**Minimum direct gap and volume per atom of crystals that contain carbon**

We begin with a table of 18 crystals that contain carbon and their minimum direct gap and volume per atom. The values come from calculations with PBE+D3(BJ), carried out in GPAW.

| crystal | structure | minimum direct gap (eV) | volume per atom (Å³) |
|---|---|---|---|
| NbBiC2 | R3m | 0.97 | 18.24 |
| TaSbC2 | R3m | 1.49 | 18.04 |
| VBiC2 | R3m | 0.66 | 16.45 |
| SrGeCO | P3m1 | 1.45 | 16.24 |
| K2Pb3C3O9F2 | P6_3/mmc | 3.42 | 15.03 |
| GeSiC2 | P-6m2 | 0.43 | 14.92 |
| Si4SnC7 | P-6 | 0.23 | 13.25 |
| Mg2C | antifluorite | 1.64 | 12.99 |
| Ti2CO2 | I-4m2 | 0.91 | 12.51 |
| SiCO4 | P6_3 | 6.19 | 11.67 |
| Si4PbC5 | I-4 | 2.42 | 11.54 |
| Si4SnC5 | I-4 | 2.14 | 11.27 |
| MgAl2C2 | P-3m1 | 3.00 | 11.26 |
| Si2CO2 | I-4m2 | 2.76 | 10.82 |
| SiC | P3m1 | 2.85 | 10.35 |
| Li2Be2CS | P4mm | 2.13 | 9.86 |
| CO2 | P4_32_12 | 6.79 | 7.65 |
| Be2C | antifluorite | 4.15 | 6.61 |

Of all the crystals listed, CO2 has the largest minimum direct gap, at 6.79 eV. The smallest minimum direct gap belongs to Si4SnC7, at 0.23 eV. The volume per atom and the minimum direct gap tend to move in opposite directions: where the volume per atom is larger, the minimum direct gap is mostly smaller. We should not read too much into this tendency. For K2Pb3C3O9F2 the volume per atom is 15.03 Å³ and for Li2Be2CS it is 9.86 Å³, so K2Pb3C3O9F2 has the larger volume per atom. Its minimum direct gap, however, is larger, at 3.42 eV against 2.13 eV. K2Pb3C3O9F2 and GeSiC2 have nearly the same volume per atom (15.03 Å³ and 14.92 Å³), but clearly different minimum direct gaps: 3.42 eV and 0.43 eV.